### Table of mean nearest-neighbour distance, maximum zone-centre phonon frequency without LO shift, density and minimum direct gap for crystals that contain lead

The table lists 12 crystals that contain lead. For each one it gives the mean nearest-neighbour distance, maximum zone-centre phonon frequency without LO shift, density and minimum direct gap. All values were calculated with GFN1-xTB in tblite.

```
crystal	mean nearest-neighbour distance (Å)	max. phonon at Γ, no LO shift (cm⁻¹)	density (g/cm³)	minimum direct gap (eV)
Si5Ge2PbC4 (Pmm2)	2.0985	626.98	4.9	0.723
Si3Ge2PbC2 (Pm)	2.0735	760.73	5.4	0.202
Si3PbC4 (Cm)	1.9582	799.15	5.6	2.791
Si3PbC4 (Pmm2)	1.9513	808.37	5.7	2.319
Si4PbC5 (Cm)	1.9453	838.43	5.2	2.055
Si5PbC6 (Cm)	1.9421	853.54	4.8	1.861
Si5PbN8 (F-43m)	1.9040	833.43	5.5	2.843
Si2PbN4 (Imma)	1.8843	721.11	7.1	0.585
Si2PbN4 (Pm)	1.8363	860.11	6.0	0.845
Si2PbN4 (Cc)	1.7981	928.53	6.1	1.639
Si5PbN8 (I-4)	1.7901	884.63	4.8	2.596
Si4GePbN8 (I-4)	1.7899	870.31	5.1	2.441
```

Crystals with a larger mean nearest-neighbour distance tend to have a lower maximum zone-centre phonon frequency without LO shift. The trend is not strict. For Si3PbC4 (Pmm2) the mean nearest-neighbour distance is 1.9513 Å, for Si2PbN4 (Imma) it is 1.8843 Å. So Si3PbC4 (Pmm2) has the larger mean nearest-neighbour distance. But the maximum zone-centre phonon frequency without LO shift of Si3PbC4 (Pmm2) (808.37 cm⁻¹) is higher than that of Si2PbN4 (Imma) (721.11 cm⁻¹). The maximum zone-centre phonon frequency without LO shift is highest for Si2PbN4 (Cc) (928.53 cm⁻¹) and lowest for Si5Ge2PbC4 (626.98 cm⁻¹). Take the 3 crystals that contain germanium. On average, their maximum zone-centre phonon frequency without LO shift is 752.67 cm⁻¹. The other crystals average 836.37 cm⁻¹.